This entry collects 6 crystals that contain hydrogen. For each one, the band gap, formation energy, mean nearest-neighbour distance and density of states near the Fermi level were calculated with r2SCAN, and the runs were done in VASP.

```
crystal,structure,band gap (eV),formation energy (eV/atom),mean nearest-neighbour distance (Å),DOS within 0.2 eV of the Fermi level (states/eV per atom)
CaPdH3,cubic perovskite,0.00,-0.58,2.01,0.1
TiH2,fluorite,0.00,-0.54,1.91,0.6
Ag2HN,R3m,0.00,0.62,1.66,0.2
TiSnH6,Fm-3m,0.00,0.34,1.84,0.8
GaSnH5,Immm,0.00,0.35,1.81,0.2
NbHN,Pmn2_1,0.00,-0.61,1.98,0.7
```

There is a general tendency for a higher formation energy to go with a smaller mean nearest-neighbour distance. Do not expect it to hold for every pair. CaPdH3 runs against this trend. Its formation energy is higher than that of NbHN (-0.58 eV/atom against -0.61 eV/atom), yet its mean nearest-neighbour distance is larger (2.01 Å against 1.98 Å). The formation energy spans a range from -0.61 eV/atom for NbHN up to 0.62 eV/atom for Ag2HN, which mark the lowest and highest values in the set.